The table below lists maximum zone-centre phonon frequency without LO shift and lattice parameter a for 7 crystals with the rock-salt structure that contain oxygen, calculated with PBEsol in the unnamed plane-wave code. The mean atomic mass column is derived from the formula and was not calculated.

| crystal | max. phonon at Γ, no LO shift (cm⁻¹) | mean atomic mass (u) | a (Å) |
|---|---|---|---|
| MgO | 388 | 20.2 | 4.214 |
| CuO | 372 | 39.8 | 4.175 |
| CaO | 273 | 28.0 | 4.767 |
| CdO | 253 | 64.2 | 4.690 |
| SrO | 203 | 51.8 | 5.122 |
| BeO | 99 | 12.5 | 3.619 |
| BaO | 78 | 76.7 | 5.490 |

The largest lattice parameter a in the table belongs to BaO at 5.490 Å, the smallest to BeO at 3.619 Å. Crystals with a larger lattice parameter a mostly have a higher mean atomic mass as well.

Compare MgO and CuO: MgO has the larger lattice parameter a (4.214 Å, 4.175 Å), yet its mean atomic mass of 20.2 u is lower than that of CuO, 39.8 u. Down the group, lattice parameter a rises at each step: BeO 3.619 Å, MgO 4.214 Å, CaO 4.767 Å, SrO 5.122 Å, BaO 5.490 Å.